### Results for point defects in crystals that contain nitrogen: gap between filled and empty levels and maximum atomic spin moment

The gap between filled and empty levels and maximum atomic spin moment of 11 point defects in crystals that contain nitrogen were computed in VASP at the PBEsol level and are listed here.

| crystal | crystal structure | defect | gap between filled and empty levels (eV) | max. spin moment of an atom (μB) |
|---|---|---|---|---|
| AlGaB4N6 | Pm | N vacancy (site 3 of 6), cell of 23 atoms | 0.000 | 0.26 |
| AlGa4InN6 | Cm | N interstitial, cell of 37 atoms | 0.000 | 0.40 |
| BN | zinc blende | B vacancy, cell of 53 atoms | 0.000 | 0.16 |
| Mg2SiSnN4 | C2 | Mg-on-Si antisite, cell of 32 atoms | 0.000 | 0.28 |
| AlN | wurtzite | N vacancy, cell of 47 atoms | 0.183 | 0.09 |
| ZnSiN2 | R3m | N vacancy (next to 1 Si), cell of 27 atoms | 0.020 | 0.14 |
| Sc2AlGaN4 | P3m1 | N interstitial, cell of 33 atoms | 0.223 | 0.26 |
| Mg3BN3 | P6_3/mmc | Ge-doped, cell of 42 atoms | 0.000 | 0.28 |
| Si2GeN4 | P2_1/m | Sb-doped, cell of 28 atoms | 0.000 | 0.18 |
| Hf5GeN8 | Pm | 6.25% C | 0.962 | 0.37 |
| Al3NO3 | R-3m | N vacancy, cell of 55 atoms | 0.209 | 0.15 |

Of all entries, the N interstitial in AlGa4InN6 reaches the largest maximum atomic spin moment (0.40 μB) and the N vacancy in AlN the smallest (0.09 μB). Sorting by the maximum atomic spin moment leaves the gap between filled and empty levels without a clear pattern. Split by whether they contain gallium, the crystals differ in mean maximum atomic spin moment: 0.31 μB for those 3, 0.21 μB for the others.